The table lists the elastic constant C11, volume per atom, minimum optical phonon frequency and bulk modulus of 12 crystals that contain lutetium, calculated with PET-MAD-S 1.6 in UPET 0.3.1.

```json
[
  {"crystal": "Lu4Bi3P (Pm-3m)", "C11 (GPa)": 155.80, "volume per atom (Å³)": 27.099, "min. optical phonon at Γ (cm⁻¹)": 20.33, "bulk modulus (GPa)": 62.96},
  {"crystal": "LuIn2Si (P4/mmm)", "C11 (GPa)": 116.21, "volume per atom (Å³)": 21.308, "min. optical phonon at Γ (cm⁻¹)": -76.98, "bulk modulus (GPa)": 67.49},
  {"crystal": "Lu2Y (R-3m)", "C11 (GPa)": 65.73, "volume per atom (Å³)": 29.901, "min. optical phonon at Γ (cm⁻¹)": 45.67, "bulk modulus (GPa)": 41.09},
  {"crystal": "Lu6ZnPbC2 (P4/mmm)", "C11 (GPa)": 190.70, "volume per atom (Å³)": 20.905, "min. optical phonon at Γ (cm⁻¹)": 60.79, "bulk modulus (GPa)": 92.78},
  {"crystal": "NaLuSeS (I4_1md)", "C11 (GPa)": 144.43, "volume per atom (Å³)": 22.405, "min. optical phonon at Γ (cm⁻¹)": 63.29, "bulk modulus (GPa)": 53.80},
  {"crystal": "LuYAuOs (F-43m)", "C11 (GPa)": 142.30, "volume per atom (Å³)": 20.568, "min. optical phonon at Γ (cm⁻¹)": 88.36, "bulk modulus (GPa)": 108.17},
  {"crystal": "Lu6ZnInC2 (P4/mmm)", "C11 (GPa)": 196.12, "volume per atom (Å³)": 20.856, "min. optical phonon at Γ (cm⁻¹)": 62.89, "bulk modulus (GPa)": 94.20},
  {"crystal": "LiLu4AlSe8 (F-43m)", "C11 (GPa)": 82.45, "volume per atom (Å³)": 25.651, "min. optical phonon at Γ (cm⁻¹)": 52.00, "bulk modulus (GPa)": 54.73},
  {"crystal": "Lu2ScAl9 (P-3m1)", "C11 (GPa)": 155.65, "volume per atom (Å³)": 17.980, "min. optical phonon at Γ (cm⁻¹)": 85.02, "bulk modulus (GPa)": 76.16},
  {"crystal": "LuAgSeS (I4_1md)", "C11 (GPa)": 158.45, "volume per atom (Å³)": 22.161, "min. optical phonon at Γ (cm⁻¹)": 26.04, "bulk modulus (GPa)": 75.58},
  {"crystal": "Lu6ZnSnC2 (P4/mmm)", "C11 (GPa)": 199.42, "volume per atom (Å³)": 20.739, "min. optical phonon at Γ (cm⁻¹)": 61.67, "bulk modulus (GPa)": 97.26},
  {"crystal": "LuYAgOs (F-43m)", "C11 (GPa)": 135.27, "volume per atom (Å³)": 20.689, "min. optical phonon at Γ (cm⁻¹)": 92.96, "bulk modulus (GPa)": 96.11}
]
```

Crystals with a higher bulk modulus tend to have a smaller volume per atom. The tendency does not hold for Lu6ZnSnC2 and Lu2ScAl9. Although Lu6ZnSnC2 has the higher bulk modulus, 97.26 GPa compared with 76.16 GPa, its volume per atom of 20.739 Å³ is larger than the 17.980 Å³ of Lu2ScAl9. A negative frequency in the phonon table stands for an imaginary mode and shows that the structure cannot be regarded as stable in this form.